## Table: transverse speed of sound, minimum optical phonon frequency and density of crystals of space group P2_1/m

Calculations with PET-OMat-S in UPET 0.3.1 gave the transverse speed of sound, minimum optical phonon frequency and density listed here. The table holds 7 crystals of space group P2_1/m.

| crystal | transverse speed of sound (km/s) | min. optical phonon at Γ (cm⁻¹) | density (g/cm³) |
|---|---|---|---|
| HfTaSiGe | 2.2 | 87 | 11.3 |
| HfNb | 1.6 | 67 | 11.1 |
| Ru2SiGe | 3.2 | 111 | 8.8 |
| NiRuGe2 | 2.5 | 95 | 8.8 |
| CoPdB2 | 3.0 | 107 | 8.4 |
| TiPdSi2 | 2.7 | 82 | 5.8 |
| TiVSi4 | 4.5 | 169 | 4.3 |

The highest transverse speed of sound in the table belongs to TiVSi4. The lowest belongs to HfNb. Crystals with a higher transverse speed of sound mostly have a higher minimum optical phonon frequency as well. Compare TiPdSi2 with HfTaSiGe. TiPdSi2 has the higher transverse speed of sound: 2.7 km/s against 2.2 km/s. Its minimum optical phonon frequency is lower, though: 82 cm⁻¹ against 87 cm⁻¹.